## Calculated values of electron affinity, ionisation energy and minimum direct gap across films that contain oxygen

This table summarises the electron affinity, ionisation energy and minimum direct gap of 10 films that contain oxygen. Each value comes from an HSE06 calculation run in VASP. The crystal structures were relaxed beforehand with PBE.

```
crystal          crystal structure                    film  electron affinity (eV)  ionisation energy (eV)  minimum direct gap (eV)
Y2O3(0001)                    R-3c                   7.6 Å                   1.188                     4.9                      4.0
SrCeO3(11-20)                 P3m1                   7.7 Å                   1.598                     5.2                      3.6
RhAgO2(11-20)                 R-3m                   6.2 Å                   4.080                     5.4                      1.5
LaLuO3(11-20)                 P3m1                   3.8 Å                   1.372                     5.5                      4.3
Ag2O(111)                    Pn-3m                  11.1 Å                   4.426                     5.8                      1.4
Mg2ZnCdO4(010)                  Cm                   8.4 Å                   3.607                     6.7                      3.1
AlInCdO4(11-20)                R3m                   8.4 Å                   4.323                     6.8                      2.5
TiO2(001)                 I4_1/amd                  12.1 Å                   4.361                     7.1                      3.1
SnO2(001)                        –  8 Å, Sn at the surface                   5.710                     7.7                      2.0
PbSb2O6(11-20)               P-31m                   5.4 Å                   4.046                     8.0                      3.9
```

At 4.3 eV, the minimum direct gap of LaLuO3(11-20) is the largest in the set. At the other end, Ag2O(111) has a minimum direct gap of 1.4 eV. Sorting the table by electron affinity shows the minimum direct gap generally decreasing, with some exceptions. Compare TiO2(001) with RhAgO2(11-20): the former has the larger electron affinity, at 4.361 eV against 4.080 eV, but its minimum direct gap of 3.1 eV is larger than the 1.5 eV of RhAgO2(11-20). For RhAgO2(11-20), the electron affinity is 4.080 eV and the minimum direct gap 1.5 eV. For PbSb2O6(11-20), the figures are 4.046 eV and 3.9 eV, so a similar electron affinity comes with a clearly different minimum direct gap.